The density and volume per atom in this table belong to 9 crystals of three elements and result from calculations with PBEsol+D3 in VASP. Unlike the other columns, the mean atomic mass comes from the chemical formula, not from a calculation.

\begin{tabular}{lrrrr}
\hline
crystal & structure & density (g/cm³) & volume per atom (Å³) & mean atomic mass (u) \\
\hline
BPO4 & I-4 & 2.83 & 10.36 & 18 \\
MgAl2C2 & P-3m1 & 3.05 & 11.15 & 20 \\
BaTiO3 & P4mm & 6.14 & 12.62 & 47 \\
TlCu2S2 & I4/mmm & 7.41 & 17.73 & 79 \\
BiClO & P4/nmm & 8.01 & 18.00 & 87 \\
SrAuSi3 & I4mm & 6.59 & 18.58 & 74 \\
AgGaS2 & I-42d & 4.94 & 20.33 & 60 \\
MgGeP2 & I-42d & 3.08 & 21.43 & 40 \\
Sr3SnO & Pm-3m & 5.10 & 25.89 & 80 \\
\hline
\end{tabular}

Of all entries, BiClO shows the highest density (8.01 g/cm³) and BPO4 the lowest (2.83 g/cm³). As the density rises, the mean atomic mass tends to rise too. The tendency breaks for SrAuSi3 and Sr3SnO. With 6.59 g/cm³ against 5.10 g/cm³, the density of SrAuSi3 is higher, yet its mean atomic mass (74 u) is lower than that of Sr3SnO (80 u). Sr3SnO carries the heavier atoms, yet SrAuSi3 is the denser crystal. This follows from the space each atom takes: 25.89 Å³ in Sr3SnO against 18.58 Å³ in SrAuSi3.